**Computed change in volume per atom and density of states near the Fermi level across lead-doped crystals**

Below you'll find change in volume per atom and density of states near the Fermi level of 12 lead-doped crystals, as calculated with PBEsol in the unnamed code.

| crystal | crystal structure | defect | change in volume (%) | DOS within 0.4 eV of the Fermi level (states/eV per atom) |
|---|---|---|---|---|
| NiSi2 | fluorite | Pb-doped, cell of 48 atoms | 4.967 | 0.375 |
| FeNi3 | Cu3Au type | Pb-doped, cell of 32 atoms | 3.773 | 0.947 |
| Al | I4/mmm | Pb-doped, cell of 36 atoms | 2.886 | 0.400 |
| FeCo | CsCl type | Pb-doped, cell of 32 atoms | 2.806 | 0.876 |
| WSi2 | I4/mmm | Pb-doped, cell of 48 atoms | 2.783 | 0.266 |
| NbN | NiAs type | Pb-doped, cell of 36 atoms | 2.564 | 0.256 |
| Pt | fcc | Pb-doped, cell of 27 atoms | 1.614 | 1.354 |
| Al3Pt2 | P-3m1 | Pb-doped, cell of 45 atoms | 1.583 | 0.186 |
| Ga2In2AsN3 | R3m | Pb-doped, cell of 32 atoms | 1.510 | 0.126 |
| GaInSb2 | R3m | Pb-doped, cell of 32 atoms | 1.299 | 0.138 |
| Au5Sn | R32 | Pb-doped, cell of 24 atoms | 0.936 | 0.269 |
| Sn | diamond | Pb-doped, cell of 32 atoms | 0.576 | 0.099 |

There is a tendency for change in volume per atom and density of states near the Fermi level to rise together: where the change in volume per atom is larger, the density of states near the Fermi level is usually higher too. Compare Pb-doped NiSi2 with Pb-doped Pt: Pb-doped NiSi2 has the larger change in volume per atom, 4.967 % against 1.614 %, while its density of states near the Fermi level of 0.375 states/eV per atom is lower than the 1.354 states/eV per atom of Pb-doped Pt. Between Pb-doped Pt and Pb-doped Al3Pt2 there is little difference in change in volume per atom (1.614 % vs. 1.583 %), but a clear one in density of states near the Fermi level (1.354 states/eV per atom vs. 0.186 states/eV per atom).